The following table gathers 8 crystals that contain yttrium. For each of them, the elastic constant C12, transverse speed of sound and density were obtained by calculation with PET-OMat-S in UPET 0.3.1.

```
crystal           C12 (GPa)  transverse speed of sound (km/s)  density (g/cm³)
YRu3Pb2 (P6/mmm)         98                             2.023           10.777
YHfFe4 (F-43m)           60                             2.387            9.150
GdYBi2 (R-3m)            30                             1.732            8.519
Y4TaN5 (I4)              87                             3.976            7.311
Y2ScGaN4 (R-3m)         125                             3.309            5.712
Y2AlInN4 (P-4m2)        125                             2.975            5.118
Y2Sc5N7 (R-3m)           94                             5.351            4.780
YAl2InN4 (P-42m)        109                             3.504            4.769
```

The density tends to run against the transverse speed of sound. Crystals whose transverse speed of sound is higher mostly show a lower density, though not in every case. Compare Y4TaN5 with Y2AlInN4. The transverse speed of sound is 3.976 km/s for Y4TaN5 and 2.975 km/s for Y2AlInN4, so that of Y4TaN5 is higher. Even so, the density of Y4TaN5, 7.311 g/cm³, is higher than that of Y2AlInN4, 5.118 g/cm³. The density spans a range from 4.769 g/cm³ for YAl2InN4 up to 10.777 g/cm³ for YRu3Pb2.